We report the Debye temperature, shear modulus, mean nearest-neighbour distance and maximum zone-centre phonon frequency without LO shift of 8 crystals that contain iron, calculated at the EAM level with LAMMPS.

\begin{tabular}{lrrrr}
\hline
crystal & elastic Debye temperature (K) & shear modulus (GPa) & mean nearest-neighbour distance (Å) & max. phonon at Γ, no LO shift (cm⁻¹) \\
\hline
FeAu3 (Cu3Au type) & 221.31 & 46.7 & 2.7990 & 181 \\
FeNi2Pt2 (Imm2) & 258.42 & 47.8 & 2.4807 & 266 \\
Fe9Ni (P-6m2) & 280.50 & 28.5 & 2.5468 & 263 \\
FeNi2Pt (Pmma) & 299.49 & 53.8 & 2.4828 & 290 \\
Fe2Pd (P-6m2) & 306.83 & 43.1 & 2.5957 & 251 \\
Fe2CoNiPd2 (Amm2) & 329.85 & 50.9 & 2.5755 & 259 \\
Fe3Ni8Au (Pmmm) & 354.27 & 57.5 & 2.5027 & 298 \\
FeNi2 (P2/m) & 587.38 & 137.2 & 2.4357 & 466 \\
\hline
\end{tabular}

The data show a tendency for maximum zone-centre phonon frequency without LO shift to be lower where mean nearest-neighbour distance is larger. For Fe3Ni8Au and FeNi2Pt2, the trend is reversed: 2.5027 Å against 2.4807 Å in mean nearest-neighbour distance, but 298 cm⁻¹ against 266 cm⁻¹ in maximum zone-centre phonon frequency without LO shift, so the maximum zone-centre phonon frequency without LO shift of Fe3Ni8Au is higher. With 2.7990 Å, the mean nearest-neighbour distance of FeAu3 is the largest in the set. At the other end, FeNi2 has 2.4357 Å.